### Calculated density and band gap of crystals of space group R-3m that contain oxygen

We calculated the density and band gap of 14 crystals of space group R-3m that contain oxygen with r2SCAN+D3(BJ), using VASP, and the results are given below.

```
crystal  density (g/cm³)  band gap (eV)
LiAlO2              3.49          7.758
ScHO2               3.24          4.524
ZrO2                5.43          4.322
KLaO2               4.77          4.239
RbLaO2              5.46          3.858
MgZnO2              5.38          3.448
Sn2SO3              5.38          2.432
O                   1.53          2.284
Sn2SeO3             5.98          2.153
SrTl2O2             8.49          2.002
BaTl2O2             8.57          1.950
AlAgO2              6.37          1.898
Tl2O               10.27          0.836
CuO2                5.47          0.000
```

For band gap, the extremes were LiAlO2 at 7.758 eV and CuO2 at 0.000 eV. Crystals with a higher density mostly had a smaller band gap.

A counterexample was ZrO2 compared with O. Its density of 5.43 g/cm³ exceeded the 1.53 g/cm³ of O, but its band gap of 4.322 eV was larger than the 2.284 eV of O. With almost equal density (5.43 g/cm³ for ZrO2, 5.47 g/cm³ for CuO2), the two differed clearly in band gap, at 4.322 eV and 0.000 eV.